The table lists the elastic constant C44, elastic constant C33 and formation energy of 10 crystals of space group P4/mmm that contain oxygen, which we calculate with PBEsol in VASP.

| crystal | C44 (GPa) | C33 (GPa) | formation energy (eV/atom) |
|---|---|---|---|
| Ca2TiSiO6 | 135.33 | 385.02 | -3.09 |
| BaZrSeO2 | 34.05 | 173.67 | -2.56 |
| Cs2TaNbO6 | 115.41 | 368.50 | -2.46 |
| LiVO2 | 139.32 | 606.31 | -2.25 |
| SrCrO2 | 68.70 | 133.32 | -2.18 |
| WMoO6 | 66.33 | 612.53 | -2.07 |
| NbGaPb2O6 | 88.19 | 270.74 | -1.95 |
| SrNiO2 | 65.29 | 180.89 | -1.86 |
| CdSnO2 | 33.18 | 196.14 | -0.98 |
| FeCoO2 | 8.54 | 291.47 | -0.75 |

Where the formation energy is higher, the elastic constant C44 is usually lower. One exception involves NbGaPb2O6 and BaZrSeO2. The formation energy of NbGaPb2O6 is higher (-1.95 eV/atom against -2.56 eV/atom), but its elastic constant C44 is higher (88.19 GPa against 34.05 GPa). Of all entries, FeCoO2 has the highest formation energy, at -0.75 eV/atom, and Ca2TiSiO6 has the lowest, at -3.09 eV/atom.